The table lists the band gap, density and volume per atom of 7 crystals that contain phosphorus, calculated with MS2 in GPAW. The mean atomic mass is derived from the formula alone.

| crystal | structure | band gap (eV) | density (g/cm³) | volume per atom (Å³) | mean atomic mass (u) |
|---|---|---|---|---|---|
| NaLi2P | Heusler | 1.922 | 1.90 | 14.851 | 16.96 |
| AlGa2P3 | I-4m2 | 1.963 | 3.48 | 20.647 | 43.23 |
| Al2Ga3InP3N3 | P31m | 0.000 | 4.40 | 16.128 | 42.74 |
| AlSbP2 | P-4m2 | 0.000 | 3.57 | 24.469 | 52.67 |
| YP | CsCl type | 0.000 | 4.78 | 20.824 | 59.94 |
| Al2PN | R3m | 0.000 | 2.73 | 15.067 | 24.74 |
| LaP | rock salt | 0.000 | 5.12 | 27.568 | 84.94 |

At 27.568 Å³, the volume per atom of LaP is the largest in the table. That of NaLi2P, at 14.851 Å³, is the smallest. Where the volume per atom is larger, the mean atomic mass is usually higher as well. AlSbP2 has a larger volume per atom than YP (24.469 Å³ against 20.824 Å³). Its mean atomic mass, at 52.67 u, is nevertheless lower than the 59.94 u of YP.